The values in the table were not taken from experiment but calculated with PW91 in SIESTA 5.4.2: they gave the maximum atomic spin moment and maximum gap near the Fermi level of 11 point defects in crystals that contain oxygen. We took the crystal structures as previously relaxed with PBEsol.

\begin{tabular}{lrrrr}
\hline
crystal & crystal structure & defect & max. spin moment of an atom (μB) & max. gap near the Fermi level (eV) \\
\hline
Sc3BiO6 & R3 & Sc vacancy (site 1 of 3), cell of 39 atoms & 0.1 & 2.1 \\
Zr3HfO8 & P-4m2 & 8.33\% La & 0.1 & 4.1 \\
HfTiO4 & P2\_1 & 12.5\% Nb & 0.2 & 2.7 \\
Al2O3 & C2/m & 5.56\% F & 0.3 & 3.1 \\
Mg2GeSnO6 & R3 & Sn vacancy, cell of 39 atoms & 0.6 & 2.3 \\
ZrHfTi2O8 & I-4m2 & Ti vacancy (site 2 of 2), cell of 35 atoms & 0.7 & 1.9 \\
Li2TaSbO6 & R3 & Sb vacancy, cell of 39 atoms & 0.9 & 1.7 \\
Li2TaNbO6 & R3 & Ta vacancy, cell of 39 atoms & 0.9 & 2.5 \\
NaCuO & I4/mmm & Co-doped, cell of 36 atoms & 1.7 & 0.6 \\
Mg2TaMoO6 & R3 & Mg vacancy (site 1 of 2), cell of 39 atoms & 2.0 & 0.4 \\
Cr2O3 & R-3c & Cr interstitial, cell of 41 atoms & 2.6 & 0.4 \\
\hline
\end{tabular}

The table showed a tendency for the maximum gap near the Fermi level to be smaller in crystals whose maximum atomic spin moment was larger. One exception was Al2O3 with 5.56% F. Its maximum atomic spin moment of 0.3 μB was larger than the 0.1 μB of the Sc vacancy in Sc3BiO6, but its maximum gap near the Fermi level of 3.1 eV was larger than the 2.1 eV of the Sc vacancy in Sc3BiO6. For the 3 entries that contain hafnium, the mean maximum atomic spin moment came to 0.3 μB, whereas the other entries gave 1.1 μB.